## Layer spacing and energy above the bulk of sheets that contain phosphorus

Listed are 19 sheets that contain phosphorus with their layer spacing and energy above the bulk, as calculated with rVV10 in the unnamed code.

| crystal | form | layer spacing (Å) | energy above the bulk (J/m²) |
|---|---|---|---|
| Al2InP3 | 2 layers | 11.17 | 0.968 |
| MnFePBr | 4 layers | 5.86 | 0.555 |
| Ge3As2P | 2 layers | 6.73 | 0.477 |
| MnFeP2Te6 | 2 layers | 6.33 | 0.454 |
| Mn2SbPSe6 | 2 layers | 6.57 | 0.432 |
| Sn2AsPCl2 | 2 layers | 6.44 | 0.426 |
| NiPS4 | 2 layers | 5.94 | 0.404 |
| AlB3P4 | 2 layers | 7.19 | 0.385 |
| SiP | 2 layers | 6.80 | 0.382 |
| ZrTiP2Cl2 | 3 layers | 6.00 | 0.380 |
| BP | 2 layers | 3.74 | 0.379 |
| VCrP2Se8 | 2 layers | 6.45 | 0.374 |
| Fe2P2Se3S3 | 2 layers | 6.55 | 0.369 |
| Cd2AsPSe6 | 2 layers | 6.74 | 0.367 |
| MnPSe3 | 2 layers | 6.76 | 0.345 |
| GaAsP2Se6 | 4 layers | 6.66 | 0.341 |
| MnPS3 | 2 layers | 6.49 | 0.341 |
| MgPSe3 | 2 layers | 6.74 | 0.339 |
| AgBP2S6 | 3 layers | 6.39 | 0.306 |

The layer spacing ranges from 3.74 Å for BP to 11.17 Å for Al2InP3. The energy above the bulk varies without clear regard to the layer spacing.